# Band gap, electron affinity and ionisation energy calculated for single layers that contain sulfur

The 6 single layers that contain sulfur in the table below were treated with PW91 in PySCF 2.15.1, and their calculated band gap, electron affinity and ionisation energy are listed. The geometries were taken from earlier relaxations performed with r2SCAN.

```
crystal	band gap (eV)	electron affinity (eV)	ionisation energy (eV)
ZrSeS	0.65	5.377	6.024
SnS	1.57	3.204	4.775
WMoS4	1.64	4.221	5.860
WMoSeS3	1.65	4.061	5.710
PbS	1.74	2.753	4.494
GeS	1.74	3.236	4.980
```

Values of the electron affinity range from 2.753 eV for PbS to 5.377 eV for ZrSeS. Ordered by ionisation energy, the crystals fall in exactly the same sequence as when ordered by electron affinity.